### Values of density and volume per atom for crystals of space group P2/m that contain silver

The following table covers 11 crystals of space group P2/m that contain silver. It shows their calculated density and volume per atom, obtained with PBE in VASP. Keep in mind that the mean atomic mass is fixed by the formula. It is not an outcome of the calculations.

| crystal | density (g/cm³) | mean atomic mass (u) | volume per atom (Å³) |
|---|---|---|---|
| AlAgB4C4 | 3.9 | 23 | 9.7 |
| GaAgB4C4 | 4.2 | 27 | 10.6 |
| InAgB4C4 | 4.6 | 31 | 11.4 |
| LiV2AgO4 | 4.9 | 35 | 11.9 |
| TlAgB4C4 | 5.3 | 40 | 12.6 |
| Al5Ag | 4.0 | 40 | 16.7 |
| Al2NiAg | 6.3 | 55 | 14.6 |
| Ni3Cu2Ag3Sn4 | 8.6 | 92 | 17.7 |
| Co3Ag3Au2Sn4 | 10.7 | 114 | 17.7 |
| Ta12AlAgPt2 | 15.9 | 169 | 17.6 |
| AlAgPt2W12 | 17.7 | 171 | 16.0 |

The series AlAgB4C4 9.7 Å³, GaAgB4C4 10.6 Å³, InAgB4C4 11.4 Å³, TlAgB4C4 12.6 Å³ follows one element down its group. Step by step, the volume per atom rises. Sorting the rows by volume per atom reveals a pattern. Crystals whose volume per atom is larger tend to have a mean atomic mass that is higher, though not in every case. The tendency does not hold everywhere. Take Ni3Cu2Ag3Sn4 and AlAgPt2W12. The volume per atom of Ni3Cu2Ag3Sn4 is 17.7 Å³ and that of AlAgPt2W12 is 16.0 Å³, so Ni3Cu2Ag3Sn4 has the larger volume per atom. Even so, the mean atomic mass of Ni3Cu2Ag3Sn4 is lower than that of AlAgPt2W12, 92 u compared with 171 u. Of the crystals in the table, 4 contain boron. These have a mean volume per atom of 11.1 Å³. The other crystals have a mean of 16.0 Å³. Ni3Cu2Ag3Sn4 has a volume per atom of 17.7 Å³ and Ta12AlAgPt2 one of 17.6 Å³, so the two are nearly equal in this respect. Their mean atomic mass tells a different story: 92 u for Ni3Cu2Ag3Sn4, 169 u for Ta12AlAgPt2. It is worth remembering that some of these crystals exist only on paper. Calculations of this kind cannot show whether all of them can be made.